# Worked example: minimum direct gaps of crystals of space group Imm2

Using VASP with HSE06+D3(BJ), minimum direct gaps were computed for 6 crystals of space group Imm2, and these values make up the table below. Before these calculations, all structures were relaxed with a different method, PBEsol. Mean atomic masses need no calculation of this kind, since they follow from the formula.

```
crystal,minimum direct gap (eV),mean atomic mass (u)
Al5As4P,2.11,46.56
Al2GaAs2P,2.43,50.75
Al4GaSb5,1.87,78.65
MgCdHg3Te5,0.79,137.65
SiGe2SnO8,3.64,35.00
Cd4HgTe3Se2,1.00,119.10
```

Reading down the column, SiGe2SnO8 has the largest minimum direct gap, 3.64 eV, and MgCdHg3Te5 the smallest, 0.79 eV. Minimum direct gap and mean atomic mass tend to move in opposite directions here, a larger minimum direct gap mostly coming with a lower mean atomic mass. Compare Al2GaAs2P with Al5As4P. With 2.43 eV against 2.11 eV, Al2GaAs2P has the larger minimum direct gap, and still its mean atomic mass is higher: 50.75 u against 46.56 u.